Listed below are the density of states near the Fermi level, change in volume per atom and distance to the site's neighbours of 10 point defects in crystals that contain scandium, each of them calculated at the PBEsol level with VASP.

```
crystal   crystal structure                                              defect  DOS within 0.4 eV of the Fermi level (states/eV per atom)  change in volume (%)  mean distance to neighbours (Å)
Sc2BC2               I4/mmm                          Zr-doped, cell of 25 atoms                                                       0.34                   0.1                            2.311
ScNi2           cubic Laves                          Nb-doped, cell of 24 atoms                                                       0.87                  -0.7                            2.825
Sc2AlSi2             P4/mbm                          Tl-doped, cell of 30 atoms                                                       0.39                   1.5                            2.732
ScS                    Immm  12.5% Zr, −0.75% biaxial strain in the (110) plane                                                       0.50                   0.0                            2.589
ScZn3              P6_3/mmc                                            16.7% Hf                                                       0.47                  -0.5                            2.841
ScIr2           cubic Laves                          Ti-doped, cell of 24 atoms                                                       0.83                  -0.6                            3.038
NaMg4Sc               F-43m                          Ta-doped, cell of 24 atoms                                                       0.83                  -3.2                            3.401
ScP               rock salt                                            12.5% Zr                                                       0.18                  -0.3                            2.626
ScN                  I4/mmm     25% Sr, +1.6% biaxial strain in the (001) plane                                                       0.29                   7.0                            2.361
ScTi3N4                Cmmm                                             6.25% C                                                       0.35                   0.4                            2.123
```

As a rough tendency, rather than a strict rule, the distance to the site's neighbours is smaller for those crystals whose change in volume per atom is larger. The comparison between Tl-doped Sc2AlSi2 and Zr-doped Sc2BC2 does not fit this picture. The change in volume per atom of Tl-doped Sc2AlSi2 is 1.5 %, larger than the 0.1 % of Zr-doped Sc2BC2, but the distance to the site's neighbours of Tl-doped Sc2AlSi2 is larger, at 2.732 Å compared with 2.311 Å. Within this set, ScN with 25% Sr has the largest change in volume per atom, at 7.0 %, whereas Ta-doped NaMg4Sc has the smallest change in volume per atom, at -3.2 %.